Table of formation energy, effective hole mass and effective electron mass for crystals of space group C222_1

PBEsol calculations in VASP gave the formation energy, effective hole mass and effective electron mass listed here for 10 crystals of space group C222_1.

| crystal | formation energy (eV/atom) | hole mass (mₑ) | electron mass (mₑ) |
|---|---|---|---|
| MgZnHgTe3 | -0.4374 | 0.216 | 0.080 |
| Ga2InN3 | -0.3899 | 0.249 | 0.090 |
| Ga2InP3 | -0.3241 | 0.184 | 0.097 |
| MgZnCdS3 | -0.9373 | 0.458 | 0.190 |
| Si2Ge3Sn | 0.0424 | 0.088 | 0.265 |
| Na2MgSiO4 | -2.5183 | 3.156 | 0.441 |
| SiCO4 | -1.9184 | 1.918 | 0.566 |
| GeSnF4 | -2.1687 | 1.764 | 0.758 |
| Y3TaO7 | -3.5309 | 1.843 | 1.099 |
| CsCuCl3 | -1.2014 | 2.159 | 3.625 |

Crystals with a higher formation energy mostly have a smaller effective hole mass. Not all crystals follow this. CsCuCl3 has a higher formation energy than GeSnF4 (-1.2014 eV/atom against -2.1687 eV/atom) but a larger effective hole mass (2.159 mₑ against 1.764 mₑ). Of the crystals, 3 contain oxygen. Their mean effective hole mass is 2.306 mₑ, against 0.731 mₑ for the others.